Table of calculated ionisation energy, electron affinity and minimum direct gap for films with (100) faces

All values of ionisation energy, electron affinity and minimum direct gap in the table refer to 8 films with (100) faces and were computed with SIESTA at the vdW-DF level. Structural relaxation preceded these calculations and was done with PBEsol.

```
crystal           crystal structure              film  ionisation energy (eV)  electron affinity (eV)  minimum direct gap (eV)
MgSiO3(100)                    C2/m             6.2 Å                    7.86                   2.771                     5.22
SiGe4(100)                     C2/m  17.2 Å, H-capped                    4.60                   3.764                     1.13
GaIn2As3(100)                 I-4m2             8.4 Å                    4.86                   3.877                     0.99
SiGeO4(100)                    P2_1             4.4 Å                    8.40                   4.257                     4.23
Si2Sn(100)                     Imma   4.0 Å, H-capped                    5.01                   3.511                     1.50
Pb5Te2Se3(100)                 C2/m            12.7 Å                    4.79                   3.768                     1.11
Sr2ZrTiO6(100)                 I4/m            11.2 Å                    5.96                   2.913                     3.06
MgCd4Te3Se2(100)              I-4m2             6.7 Å                    5.18                   3.632                     1.55
```

Across the table, the minimum direct gap generally follows the ionisation energy: where the ionisation energy is higher, the minimum direct gap is usually larger too. For GaIn2As3(100) and SiGe4(100) the tendency does not hold. With 4.86 eV, the ionisation energy of GaIn2As3(100) is higher than the 4.60 eV of SiGe4(100), yet its minimum direct gap, 0.99 eV, is smaller than 1.13 eV. Among the crystals in the table, MgSiO3(100) has the largest minimum direct gap (5.22 eV), whereas GaIn2As3(100) has the smallest (0.99 eV).